I ran PBE calculations in CP2K for 18 crystals that contain hafnium. The table gives their elastic constant C13 and Poisson's ratio.

| crystal | C13 (GPa) | Poisson's ratio |
|---|---|---|
| ZrHfTiSiO8 (I-4m2) | 136 | 0.341 |
| HfSiC2 (P3m1) | 121 | 0.325 |
| HfN (rock salt) | 111 | 0.253 |
| HfZnO3 (R3c) | 106 | 0.290 |
| HfCu2HgS4 (I-42m) | 58 | 0.384 |
| HfRu2Ge (P4/mmm) | 120 | 0.346 |
| HfMoN2 (P-6m2) | 152 | 0.240 |
| BaSrHf2O6 (I-42m) | 89 | 0.231 |
| HfGeO4 (I-4m2) | 124 | 0.350 |
| HfN (NiAs type) | 113 | 0.230 |
| HfZn2GeO6 (R3) | 115 | 0.291 |
| HfSiC2 (P-4m2) | 126 | 0.373 |
| HfO2 (rutile) | 146 | 0.289 |
| ZrHfO4 (I-4m2) | 139 | 0.392 |
| HfNbN2 (P-6m2) | 99 | 0.240 |
| Mg2HfGeO6 (R3) | 71 | 0.271 |
| ZrHfO4 (P-4m2) | 57 | 0.397 |
| HfB2 (P6/mmm) | 120 | 0.129 |

Knowing the elastic constant C13 of a crystal here tells you little about its Poisson's ratio. 3 crystals in the table contain zirconium. Their mean Poisson's ratio is 0.377, against 0.283 for the others.